Here we look at 16 crystals that contain zinc. Their elastic constant C12, longitudinal speed of sound and Young's modulus, as listed below, are results of calculations with SevenNet-0, performed in SevenNet 0.13.0.

| crystal | C12 (GPa) | longitudinal speed of sound (km/s) | Young's modulus (GPa) |
|---|---|---|---|
| Zn6TeSeS4 (P3m1) | 50 | 4.5 | 61.67 |
| ScZn2Ge (P4/mmm) | 90 | 4.4 | 58.69 |
| Zn3HgSe2S2 (P3m1) | 46 | 3.9 | 53.58 |
| Zn3Te2Se (I-4m2) | 26 | 3.6 | 44.86 |
| Zn3W (Cu3Au type) | 124 | 4.2 | 98.97 |
| Zn2InAgS4 (I-42m) | 50 | 4.4 | 55.25 |
| CaZnO2 (I4_1/amd) | 62 | 6.2 | 127.26 |
| ZnSnBi2O6 (R3) | 103 | 3.8 | 73.17 |
| MgZn2CdS4 (P3m1) | 46 | 4.9 | 59.50 |
| Zn3CdHgS5 (R3m) | 45 | 4.2 | 55.68 |
| ZnBeS2 (I-42d) | 59 | 6.2 | 98.60 |
| MgZnO2 (P3m1) | 103 | 6.7 | 118.10 |
| MnZn (CsCl type) | 67 | 3.7 | 57.83 |
| MgZnSiGeO6 (R3) | 142 | 7.3 | 188.51 |
| Zn3CdO4 (P-43m) | 111 | 5.3 | 87.01 |
| Mg2ZnCdO4 (R-3m) | 115 | 6.4 | 155.18 |

Broadly speaking, the Young's modulus increases with the elastic constant C12 in this set, so that a higher elastic constant C12 generally means a higher Young's modulus. The trend does not hold for Zn3CdO4 and CaZnO2. Although the elastic constant C12 of Zn3CdO4 is higher (111 GPa compared with 62 GPa), its Young's modulus of 87.01 GPa is lower than the 127.26 GPa of CaZnO2.

A further exception concerns ScZn2Ge and ZnBeS2: ScZn2Ge has the higher elastic constant C12 (90 GPa against 59 GPa), yet its Young's modulus is lower than that of ZnBeS2 (58.69 GPa against 98.60 GPa). Averaged over the 6 crystals that contain oxygen, the elastic constant C12 comes to 106 GPa, compared with 60 GPa for the others. The elastic constant C12 ranges from 26 GPa for Zn3Te2Se to 142 GPa for MgZnSiGeO6. These results do not settle whether each crystal can be made in practice. Some of the crystals considered here exist only on paper.